Each of the 8 point defects in crystals that contain gallium in the table was calculated with r2SCAN using VASP 6.6.1, and the columns give their change in volume per atom, maximum gap near the Fermi level and distance to the site's neighbours.

<table>
<tr><th>crystal</th><th>crystal structure</th><th>defect</th><th>change in volume (%)</th><th>max. gap near the Fermi level (eV)</th><th>mean distance to neighbours (Å)</th></tr>
<tr><td>Al2GaInSb4</td><td>Cm</td><td>Mg-doped, cell of 32 atoms</td><td>-0.374</td><td>0.9</td><td>2.770</td></tr>
<tr><td>Ga2AsP</td><td>Cm</td><td>5.56% Sn</td><td>1.643</td><td>1.4</td><td>2.559</td></tr>
<tr><td>AlGa2P3</td><td>Imm2</td><td>16.7% S</td><td>0.340</td><td>1.9</td><td>2.438</td></tr>
<tr><td>GaInO3</td><td>P6_3/mmc</td><td>Cd-doped, cell of 30 atoms</td><td>3.146</td><td>1.7</td><td>2.143</td></tr>
<tr><td>Al2GaN3</td><td>Cm</td><td>Sn-doped, cell of 36 atoms</td><td>3.141</td><td>3.1</td><td>2.136</td></tr>
<tr><td>AlGa5N6</td><td>R3</td><td>C-doped, cell of 48 atoms</td><td>0.491</td><td>2.4</td><td>1.961</td></tr>
<tr><td>GaAlN2</td><td>P3m1</td><td>Si-doped, cell of 48 atoms</td><td>0.319</td><td>2.8</td><td>1.799</td></tr>
<tr><td>GaCuO2</td><td>Pna2_1</td><td>25% Al</td><td>-1.777</td><td>0.4</td><td>1.771</td></tr>
</table>

The largest distance to the site's neighbours in the table belongs to Mg-doped Al2GaInSb4 (2.770 Å), the smallest to GaCuO2 with 25% Al (1.771 Å). If the crystals are sorted by change in volume per atom, their distance to the site's neighbours shows no clear pattern. The mean distance to the site's neighbours is 1.965 Å for the 3 crystals that contain nitrogen and 2.336 Å for all other crystals in the table.